The mean nearest-neighbour distance, minimum optical phonon frequency and maximum zone-centre phonon frequency without LO shift listed here for 10 crystals that contain tin are calculated values (PET-OMAD-S, UPET 0.3.1).

```
crystal           mean nearest-neighbour distance (Å)  min. optical phonon at Γ (cm⁻¹)  max. phonon at Γ, no LO shift (cm⁻¹)
Cd3SnS4 (Pm-3m)                                 2.736                            52.11                                 234.7
HfGe2Sn (R3m)                                   2.635                           -65.69                                 244.7
Hf2Sn2TeS7 (Cm)                                 2.558                            38.45                                 315.8
Na2ZnSnSe3S (Cm)                                2.545                            65.91                                 301.0
BeSnSb2 (I-42d)                                 2.532                            55.94                                 488.8
PtSn3S8 (R-3m)                                  2.463                            53.99                                 326.6
Si4GeSnP8 (Pm)                                  2.277                          -145.85                                 531.4
NbSnC2 (P-3m1)                                  2.122                          -147.70                                 663.6
Si2GeSnC2 (P3m1)                                1.990                            78.93                                 777.1
SiGe2SnN4 (I-4)                                 1.934                          -222.40                                 765.1
```

The largest mean nearest-neighbour distance belongs to Cd3SnS4, at 2.736 Å, and the smallest mean nearest-neighbour distance to SiGe2SnN4, at 1.934 Å. Crystals with a higher maximum zone-centre phonon frequency without LO shift tend to have a smaller mean nearest-neighbour distance. The tendency fails for Hf2Sn2TeS7 compared with Na2ZnSnSe3S. Its maximum zone-centre phonon frequency without LO shift is higher (315.8 cm⁻¹ against 301.0 cm⁻¹), but its mean nearest-neighbour distance is larger (2.558 Å against 2.545 Å). Negative entries in the phonon table mark imaginary frequencies. They show that the structure is not stable as given.